### Calculated density, lattice parameter a and density of states near the Fermi level for crystals with the Heusler structure

For 14 crystals with the Heusler structure, the density, lattice parameter a and density of states near the Fermi level were calculated with PBEsol, using GPAW 26.7.0. The results are given in the following table.

| crystal | density (g/cm³) | a (Å) | DOS within 0.2 eV of the Fermi level (states/eV per atom) |
|---|---|---|---|
| MnW2Si | 13.710 | 6.02 | 1.0 |
| Lu2TlAg | 11.912 | 7.17 | 0.7 |
| LiIn2Ir | 10.668 | 6.44 | 0.4 |
| ZrRu2Sn | 10.469 | 6.39 | 0.1 |
| Ni2RuGe | 10.047 | 5.77 | 1.3 |
| LiPd2Sn | 9.170 | 6.26 | 0.4 |
| LiSc2Ir | 7.091 | 6.47 | 0.6 |
| LiAg2P | 6.959 | 6.23 | 0.1 |
| LiSc2Pt | 6.948 | 6.53 | 0.7 |
| ScAlAg2 | 6.927 | 6.51 | 0.4 |
| Be2CoNi | 6.570 | 5.16 | 0.4 |
| Ti2AlMo | 5.837 | 6.29 | 0.7 |
| CrBe2Co | 5.729 | 5.31 | 0.9 |
| LiSc2Co | 4.028 | 6.36 | 0.7 |

In this table the lattice parameter a and the density show no clear relation. Of all entries, Lu2TlAg has the largest lattice parameter a (7.17 Å) and Be2CoNi the smallest (5.16 Å). The lattice parameter a of LiIn2Ir is 6.44 Å and that of LiSc2Co is 6.36 Å, almost equal. Their density, however, differs clearly: 10.668 g/cm³ against 4.028 g/cm³. Averaged over the 3 crystals that contain cobalt, the lattice parameter a is 5.61 Å, against 6.37 Å for the remaining crystals.